## Results for crystals that contain niobium: density of states near the Fermi level, volume per atom and formation energy

The values of density of states near the Fermi level, volume per atom and formation energy shown here for 12 crystals that contain niobium were obtained from calculations with r2SCAN, run in the unnamed code.

```json
[
  {"crystal": "HfNbN2", "structure": "Pmm2", "DOS within 0.2 eV of the Fermi level (states/eV per atom)": 0.538, "volume per atom (Å³)": 11.365, "formation energy (eV/atom)": -1.388},
  {"crystal": "Ta5NbN3", "structure": "Cm", "DOS within 0.2 eV of the Fermi level (states/eV per atom)": 0.324, "volume per atom (Å³)": 13.310, "formation energy (eV/atom)": -1.038},
  {"crystal": "Nb2S5", "structure": "C2/m", "DOS within 0.2 eV of the Fermi level (states/eV per atom)": 0.043, "volume per atom (Å³)": 30.027, "formation energy (eV/atom)": -0.801},
  {"crystal": "Ta2Nb3C5", "structure": "R-3m", "DOS within 0.2 eV of the Fermi level (states/eV per atom)": 0.339, "volume per atom (Å³)": 11.195, "formation energy (eV/atom)": -0.715},
  {"crystal": "NbMo3N4", "structure": "C2/m", "DOS within 0.2 eV of the Fermi level (states/eV per atom)": 0.427, "volume per atom (Å³)": 10.210, "formation energy (eV/atom)": -0.660},
  {"crystal": "Zr2Nb4C3", "structure": "C2/m", "DOS within 0.2 eV of the Fermi level (states/eV per atom)": 0.606, "volume per atom (Å³)": 15.014, "formation energy (eV/atom)": -0.623},
  {"crystal": "NbPt3", "structure": "Cu3Au type", "DOS within 0.2 eV of the Fermi level (states/eV per atom)": 1.292, "volume per atom (Å³)": 15.688, "formation energy (eV/atom)": -0.555},
  {"crystal": "HfTi2NbSi4", "structure": "Pmmm", "DOS within 0.2 eV of the Fermi level (states/eV per atom)": 0.539, "volume per atom (Å³)": 15.555, "formation energy (eV/atom)": -0.455},
  {"crystal": "NbRuSi", "structure": "half-Heusler", "DOS within 0.2 eV of the Fermi level (states/eV per atom)": 1.173, "volume per atom (Å³)": 16.997, "formation energy (eV/atom)": -0.383},
  {"crystal": "Ti2NbMoSi4", "structure": "Pmm2", "DOS within 0.2 eV of the Fermi level (states/eV per atom)": 0.507, "volume per atom (Å³)": 15.119, "formation energy (eV/atom)": -0.351},
  {"crystal": "NbAu2", "structure": "I4/mmm", "DOS within 0.2 eV of the Fermi level (states/eV per atom)": 0.640, "volume per atom (Å³)": 17.460, "formation energy (eV/atom)": -0.055},
  {"crystal": "Ti2Nb", "structure": "Cmcm", "DOS within 0.2 eV of the Fermi level (states/eV per atom)": 1.216, "volume per atom (Å³)": 17.575, "formation energy (eV/atom)": 0.086}
]
```

- Among these crystals, Ti2Nb has the highest formation energy, 0.086 eV/atom, and HfNbN2 has the lowest, -1.388 eV/atom.
- Crystals with a higher formation energy tend to have a higher density of states near the Fermi level as well, though not in every case.
- The tendency does not hold for Ta2Nb3C5 and HfNbN2. Although the formation energy of Ta2Nb3C5 is higher (-0.715 eV/atom compared with -1.388 eV/atom), its density of states near the Fermi level of 0.339 states/eV per atom is lower than the 0.538 states/eV per atom of HfNbN2.
- Among the 3 crystals that contain nitrogen, the formation energy averages -1.029 eV/atom. For the remaining crystals, the average is -0.428 eV/atom.